# Project table of crystals of three elements with band gap, formation energy and mean nearest-neighbour distance

For this entry we calculated the band gap, formation energy and mean nearest-neighbour distance of 11 crystals of three elements, using r2SCAN+D3(BJ) as implemented in VASP.

| crystal | structure | band gap (eV) | formation energy (eV/atom) | mean nearest-neighbour distance (Å) |
|---|---|---|---|---|
| AlB6N7 | Fmm2 | 3.724 | −1.29 | 1.46 |
| Ga4Se3S | Cm | 1.570 | −0.71 | 2.41 |
| GaInS2 | P3m1 | 1.486 | −0.75 | 2.43 |
| W2TeSe3 | C2/m | 0.975 | −0.47 | 2.56 |
| NbPS4 | Cm | 0.751 | −0.63 | 2.29 |
| CdHgS2 | P3m1 | 0.585 | −0.52 | 2.54 |
| Mg2SbSe2 | P6_3/mmc | 0.000 | −0.54 | 2.64 |
| Pt8Te3Se5 | Cm | 0.000 | −0.34 | 2.47 |
| Zr3TaSe8 | P2/m | 0.000 | −1.39 | 2.64 |
| TaMoS4 | Cm | 0.000 | −1.15 | 2.42 |
| ZrTaSe4 | P2/m | 0.000 | −1.22 | 2.61 |

Where the mean nearest-neighbour distance is larger, the band gap is usually smaller. Take W2TeSe3 (mean nearest-neighbour distance 2.56 Å, band gap 0.975 eV) and TaMoS4 (mean nearest-neighbour distance 2.42 Å, band gap 0.000 eV). The first has the larger mean nearest-neighbour distance, but its band gap is larger, which goes against the trend. The mean nearest-neighbour distance barely differs between Ga4Se3S (2.41 Å) and TaMoS4 (2.42 Å). The band gap does: 1.570 eV against 0.000 eV.